This table gives calculated values of minimum direct gaps for 13 crystals of four elements. The calculations were done with LDA in Quantum ESPRESSO. The crystal structures used here had already been relaxed with PBEsol, which is a different method. Unlike the other columns, the mean atomic mass is simply worked out from the formula of each crystal.

| crystal | structure | minimum direct gap (eV) | mean atomic mass (u) |
|---|---|---|---|
| Si2GeSnO8 | Pm | 2.3 | 31.3 |
| Ba2H3NO6 | P-62m | 2.5 | 32.3 |
| CaAlInO4 | R3m | 2.4 | 35.1 |
| KLiI2O8 | R-3m | 2.0 | 35.7 |
| LaYSc2O6 | P3m1 | 3.3 | 41.4 |
| ScAlIn2N4 | Pm | 1.0 | 44.7 |
| NbInS2O2 | P2_1 | 1.7 | 50.6 |
| AlGaIn2S6 | P-6m2 | 0.3 | 51.9 |
| CsAg2PS4 | I-42m | 1.7 | 63.5 |
| Al2GaSb2P | Cm | 0.8 | 66.4 |
| AlGaCu2Se4 | I-4 | 0.4 | 67.5 |
| AlGaSbAs | R3m | 0.3 | 73.3 |
| AlGa3Sb2As2 | P-4m2 | 0.2 | 78.7 |

In most cases, a crystal whose minimum direct gap is larger has a lower mean atomic mass. Not every pair follows this. The mean atomic mass of LaYSc2O6 (41.4 u) is higher than that of Si2GeSnO8 (31.3 u), even though LaYSc2O6 has a larger minimum direct gap, 3.3 eV against 2.3 eV. Among the crystals in the table, 5 contain gallium. Their mean minimum direct gap is 0.4 eV, whereas the mean for the others is 2.1 eV. The largest minimum direct gap in this table is that of LaYSc2O6, 3.3 eV, while the smallest is that of AlGa3Sb2As2, 0.2 eV.